Calculated values of minimum direct gap and ionisation energy: films that contain germanium

For each of the 12 films that contain germanium below, the minimum direct gap and ionisation energy were calculated with PBEsol, using GPAW.

```
crystal          crystal structure              film  minimum direct gap (eV)  ionisation energy (eV)
GeSnO4(010)                 P2_1/c             7.0 Å                     1.85                    8.11
SiGeO4(100)                   Cmmm             9.1 Å                     2.57                    7.81
HfGeO4(001)                   P2/c             9.9 Å                     2.61                    5.76
Ag2GeS3(100)                Cmc2_1            17.5 Å                     0.89                    5.58
CdGeP2(110)                  I-42d             6.1 Å                     0.56                    5.45
Si6GeC(010)                     Cm             3.7 Å                     0.85                    5.11
GeS(11-20)                     R3m            16.9 Å                     0.64                    4.65
Ge2BiSbTe5(010)                 Cm            12.1 Å                     0.51                    4.59
Si2Ge(100)                    C2/m  11.7 Å, H-capped                     0.86                    4.53
SiGe4(100)                    C2/m  17.2 Å, H-capped                     0.82                    4.39
SiGe2Sn(10-10)              P6_3mc  10.7 Å, H-capped                     0.39                    4.35
LiGaGe(11-20)               P6_3mc             4.2 Å                     0.20                    3.68
```

GeSnO4(010) has the highest ionisation energy in the table, at 8.11 eV, while LiGaGe(11-20) has the lowest, at 3.68 eV. On the whole, the minimum direct gap tends to be larger where the ionisation energy is higher.

Compare CdGeP2(110) and Si2Ge(100): the ionisation energy is higher for CdGeP2(110) (5.45 eV as opposed to 4.53 eV), yet the minimum direct gap of CdGeP2(110) is smaller, at 0.56 eV against 0.86 eV. Crystals that contain oxygen, of which there are 3, have a mean ionisation energy of 7.23 eV. The rest average 4.70 eV.